Calculated Debye temperature and shear modulus for crystals of three elements

We calculated Debye temperature and shear modulus for 9 crystals of three elements. All values come from optB88-vdW calculations carried out in VASP.

```
crystal	structure	elastic Debye temperature (K)	shear modulus (GPa)
Ba3PbO	Pm-3m	211.5	27.0
Pb3SeS2	P-3m1	219.1	30.6
Sn2TeSe	R-3m	229.2	28.5
Sr3PbO	Pm-3m	273.6	37.2
LiAlAg2	Heusler	294.3	32.2
Al2CoPt	Heusler	380.7	70.3
AlRu2Mo	Heusler	388.5	74.7
BaZrO3	cubic perovskite	534.6	97.4
V2CN	P-6m2	680.3	101.3
```

Of all the entries, V2CN reaches the highest shear modulus and Ba3PbO the lowest, with 101.3 GPa and 27.0 GPa respectively. On the whole, Debye temperature and shear modulus rise together in this table: where the Debye temperature is higher, the shear modulus is mostly higher too. The comparison of Sn2TeSe with Pb3SeS2 runs against the tendency: the Debye temperature of Sn2TeSe is higher (229.2 K against 219.1 K), whereas its shear modulus is lower (28.5 GPa against 30.6 GPa).